Log entry, crystals of space group P-4m2: mean nearest-neighbour distance and density

The table below lists the mean nearest-neighbour distance and density of 11 crystals of space group P-4m2, all calculated with PBE+D4 in CP2K 2026.2.

\begin{tabular}{lrr}
\hline
crystal & mean nearest-neighbour distance (Å) & density (g/cm³) \\
\hline
Hg2SeS & 2.607 & 7.6 \\
CuAuBr2 & 2.711 & 7.5 \\
CuAgBr2 & 2.657 & 5.8 \\
GaInAs2 & 2.528 & 5.4 \\
Cd2SeS & 2.586 & 5.1 \\
AlGa2InAs4 & 2.487 & 5.0 \\
Zn2SeS & 2.374 & 4.7 \\
GaAlN2 & 1.907 & 4.7 \\
CuAgCl2 & 2.385 & 4.5 \\
AlBN2 & 1.691 & 3.4 \\
GaAlP2 & 2.356 & 3.3 \\
\hline
\end{tabular}

No crystal in the table has a density above that of Hg2SeS (7.6 g/cm³) or below that of GaAlP2 (3.3 g/cm³). If you sort by density, you will see the mean nearest-neighbour distance climb along with it for most of the crystals, though not for every one. For GaAlN2 and CuAgCl2 the rule breaks down. The density is 4.7 g/cm³ for GaAlN2 and 4.5 g/cm³ for CuAgCl2, while the mean nearest-neighbour distance is 1.907 Å for GaAlN2 and 2.385 Å for CuAgCl2, so the mean nearest-neighbour distance of GaAlN2 is smaller. The mean density is 4.1 g/cm³ among the 4 crystals that contain aluminium and 5.8 g/cm³ among the rest. Look at Zn2SeS 4.7 g/cm³, Cd2SeS 5.1 g/cm³, Hg2SeS 7.6 g/cm³. One element is swapped for the next one down its group each time, and the density increases at every step.